Calculated electronic permittivities for crystals of two elements

Calculations with PBEsol+D3(BJ) in Quantum ESPRESSO 7.5 supplied the electronic permittivities shown for the 7 crystals of two elements in this table. Before these calculations, each structure was relaxed with PBE. Mean atomic masses are listed for reference. They follow from the formulas rather than from the calculations.

| crystal | electronic relative permittivity | mean atomic mass (u) |
|---|---|---|
| MgSe (rock salt) | 6.746 | 52 |
| SiC (P6_3mc) | 7.221 | 20 |
| SiO2 (rutile) | 3.511 | 20 |
| AlAs (zinc blende) | 9.775 | 51 |
| MgS (rock salt) | 5.539 | 28 |
| SrS (rock salt) | 4.748 | 60 |
| BAs (zinc blende) | 9.967 | 43 |

The mean atomic mass and the electronic permittivity show no clear relation in this table. With a mean atomic mass of 52 u for MgSe and 51 u for AlAs, the two are close in this respect, whereas the electronic permittivity is 6.746 for MgSe and 9.775 for AlAs. The electronic permittivity ranges from 3.511 for SiO2 to 9.967 for BAs.